**Density and mean nearest-neighbour distance of crystals that contain oxygen**

Values of density and mean nearest-neighbour distance for 20 crystals that contain oxygen are given below. They were calculated with UPET 0.3.1 at the PET-MAD-S 1.6+D3(BJ) level. Mean atomic masses are given from the formula and are not calculation results.

```
crystal                    density (g/cm³)  mean atomic mass (u)  mean nearest-neighbour distance (Å)
BeO (P4_2/mnm)                        2.96                  12.5                               1.6097
FeC5O5 (C2/c)                         1.97                  17.8                               1.1966
CaCl2O4 (Ccce)                        2.93                  25.0                               1.6997
Sc2O3 (Fdd2)                          4.16                  27.6                               2.0554
SrCaScVO6 (I-4)                       4.54                  32.0                               2.0158
Al2CdGeO6 (R3)                        5.82                  33.5                               1.8938
ZrTiO4 (C2/m)                         4.41                  33.8                               1.9623
ZrGeO4 (I4_1/a)                       6.07                  38.0                               1.8300
Li2TaNbO6 (R3)                        6.16                  38.4                               1.9167
LaYScAlO6 (R3)                        5.33                  39.6                               2.0200
LaNbO4 (C2/c)                         5.99                  49.3                               1.9720
MgCd2O3 (P3m1)                        5.66                  49.5                               2.0696
SrSnO3 (cubic perovskite)             6.36                  50.9                               2.1927
MgTa2O6 (Pmn2_1)                      7.64                  53.6                               1.9523
Hf3SiO8 (P2/m)                        8.50                  57.6                               1.9472
HfSnO4 (P-42_1m)                      8.17                  60.2                               2.0610
Ta2O5 (Cmmm)                          7.64                  63.1                               1.9310
ZrHfSe2O2 (Pmm2)                      6.45                  76.6                               2.2284
Bi2O3 (Fdd2)                          9.34                  93.2                               2.1806
PbO (P4/nmm)                          8.93                 111.6                               2.3172
```

PbO has the largest mean nearest-neighbour distance in the table, at 2.3172 Å. FeC5O5 has the smallest, at 1.1966 Å. In most cases, the crystal with the larger mean nearest-neighbour distance also has the higher mean atomic mass. The tendency does not hold for Sc2O3 and Ta2O5. Here Sc2O3 has the larger mean nearest-neighbour distance, 2.0554 Å against 1.9310 Å, but a lower mean atomic mass, 27.6 u against 63.1 u.